The entries in the table are the change in volume per atom and distance to the site's neighbours of 6 point defects in crystals that contain nitrogen, computed with HSE03 in the unnamed code.

```
crystal  crystal structure                      defect  change in volume (%)  mean distance to neighbours (Å)
GaN               wurtzite   V-doped, cell of 48 atoms                 0.339                            1.978
MoN                 P6_3mc  Zn-doped, cell of 48 atoms                 0.112                            2.165
TiN              rock salt                    6.25% Pd                 1.779                            2.259
Sc3GeN2           P6_3/mmc   O-doped, cell of 36 atoms                -0.225                            2.272
Hf5N4                 R-3m  Ta-doped, cell of 36 atoms                -0.527                            2.273
MgSiN2              Pna2_1  Na-doped, cell of 32 atoms                 1.689                            2.301
```

Between the change in volume per atom and the distance to the site's neighbours there is no clear relation in this table. The largest change in volume per atom in the table belongs to TiN with 6.25% Pd (1.779 %), the smallest to Ta-doped Hf5N4 (-0.527 %).